Below are 12 crystals of space group P3m1. For each, the table gives entropy at 298 K, maximum zone-centre phonon frequency without LO shift, isotopically pure lattice thermal conductivity at 300 K and Debye temperature, calculated with PBEsol in VASP 6.6.1.

| crystal | entropy at 298 K (J/(K·mol of atoms)) | max. phonon at Γ, no LO shift (cm⁻¹) | lattice thermal conductivity at 300 K, single isotopes (W/(m K)) | elastic Debye temperature (K) |
|---|---|---|---|---|
| GaBPN | 13.93 | 884.0 | 146.0 | 752.1 |
| Al2InN3 | 14.74 | 779.0 | 79.9 | 607.8 |
| B2PN | 8.14 | 960.3 | 55.8 | 1233.5 |
| Ga2InP3 | 28.60 | 368.7 | 38.4 | 372.4 |
| AlIn3P4 | 29.78 | 422.9 | 31.0 | 324.9 |
| Al2BP3 | 18.80 | 703.7 | 28.8 | 598.4 |
| Al4Sb3As | 32.43 | 351.0 | 22.2 | 293.4 |
| InAlSb2 | 39.13 | 304.6 | 11.7 | 229.1 |
| Zn2CdS3 | 32.05 | 338.6 | 11.1 | 294.5 |
| ZnCd2S3 | 34.45 | 326.0 | 9.1 | 248.2 |
| ScAlInN3 | 17.34 | 662.1 | 9.0 | 695.5 |
| MgHgSe2 | 41.97 | 269.9 | 2.1 | 171.6 |

GaBPN has the highest isotopically pure lattice thermal conductivity at 300 K in the table, at 146.0 W/(m K). MgHgSe2 has the lowest isotopically pure lattice thermal conductivity at 300 K, at 2.1 W/(m K). As a rule, a higher isotopically pure lattice thermal conductivity at 300 K goes with a higher maximum zone-centre phonon frequency without LO shift. Some crystals may not follow it.

One exception is Al4Sb3As compared with ScAlInN3. The isotopically pure lattice thermal conductivity at 300 K of Al4Sb3As is higher (22.2 W/(m K) against 9.0 W/(m K)). Its maximum zone-centre phonon frequency without LO shift, 351.0 cm⁻¹, is still lower than the 662.1 cm⁻¹ of ScAlInN3. Look also at Ga2InP3 and Al2BP3. With 38.4 W/(m K), Ga2InP3 has the higher isotopically pure lattice thermal conductivity at 300 K of the two, while Al2BP3 has 28.8 W/(m K). In maximum zone-centre phonon frequency without LO shift, though, Ga2InP3 comes out lower, with 368.7 cm⁻¹ against 703.7 cm⁻¹ for Al2BP3. Of the crystals listed, 4 contain nitrogen. On average their isotopically pure lattice thermal conductivity at 300 K is 72.7 W/(m K), against 19.3 W/(m K) for the rest.